For 8 crystals of space group Pmm2 that contain molybdenum, the lattice parameter c, density of states near the Fermi level and Fermi velocity were calculated with PBEsol, using CP2K 2026.2. The results are given in the table below.

| crystal | c (Å) | DOS within 0.2 eV of the Fermi level (states/eV per atom) | mean Fermi velocity (×10⁵ m/s) |
|---|---|---|---|
| NbMoN2 | 5.03 | 0.384 | 4.68 |
| VMoN2 | 4.83 | 0.453 | 3.91 |
| TiMoSi2 | 4.66 | 0.462 | 5.13 |
| PtRhMo2 | 4.86 | 0.555 | 5.36 |
| AgPtMo2 | 5.00 | 0.573 | 3.82 |
| CuPtMo2 | 4.85 | 0.577 | 3.75 |
| NiPtMo2 | 4.80 | 0.808 | 3.31 |
| IrMo3 | 4.89 | 1.023 | 3.66 |

There is no clear connection between the lattice parameter c and the density of states near the Fermi level of these crystals. The largest lattice parameter c in the table belongs to NbMoN2 (5.03 Å), and the smallest belongs to TiMoSi2 (4.66 Å).